## Table of net spin moment per atom and lattice parameter a for crystals of the CsCl type

The table lists the calculated net spin moment per atom and lattice parameter a of 10 crystals of the CsCl type. All values were obtained with AM05 in SIESTA.

| crystal | net moment per atom (μB) | a (Å) |
|---|---|---|
| VFe | 0.37 | 2.84 |
| MgMn | 1.70 | 3.20 |
| CoSi | 0.20 | 2.75 |
| MnAu | 0.00 | 3.14 |
| FeNi | 1.75 | 2.81 |
| FePt | 1.72 | 3.01 |
| CoMo | 0.92 | 2.96 |
| FePd | 1.70 | 3.00 |
| FeCo | 2.20 | 2.80 |
| CoNi | 1.14 | 2.77 |

The net spin moment per atom and the lattice parameter a appear unrelated in these data. Along FeNi 2.81 Å, FePd 3.00 Å, FePt 3.01 Å, only one element changes, each time to the next heavier member of its group, and the lattice parameter a grows with every step. Of all entries, MgMn has the largest lattice parameter a (3.20 Å) and CoSi the smallest lattice parameter a (2.75 Å). The 4 crystals that contain cobalt have a mean lattice parameter a of 2.82 Å, the others a mean of 3.00 Å.